Results for elemental crystals: mean nearest-neighbour distance, density of states near the Fermi level and density

Below are calculated values of mean nearest-neighbour distance, density of states near the Fermi level and density for 7 elemental crystals. All calculations used WC in Quantum ESPRESSO.

```
crystal	mean nearest-neighbour distance (Å)	DOS within 0.2 eV of the Fermi level (states/eV per atom)	density (g/cm³)
Cd (hcp)	2.940	0.221	8.84
Cu (fcc)	2.520	0.299	9.32
Sn (Ia-3)	2.852	0.312	6.28
Sn (fcc)	3.349	0.533	7.42
Re (P6_3/mmc)	2.735	0.711	21.11
Nb (bcc)	2.840	1.486	8.75
Pd (R-3m)	2.739	2.269	11.99
```

The mean nearest-neighbour distance is largest for Sn (fcc), at 3.349 Å, and smallest for Cu, at 2.520 Å. Most crystals with a larger mean nearest-neighbour distance show a lower density. Compare Cd and Sn (Ia-3). The mean nearest-neighbour distance is 2.940 Å for Cd and 2.852 Å for Sn (Ia-3), and the density is 8.84 g/cm³ for Cd and 6.28 g/cm³ for Sn (Ia-3). The crystal with the larger mean nearest-neighbour distance thus has the higher density, against the tendency. The mean nearest-neighbour distance of Re, 2.735 Å, is close to that of Pd, 2.739 Å. Their densities differ clearly: 21.11 g/cm³ against 11.99 g/cm³.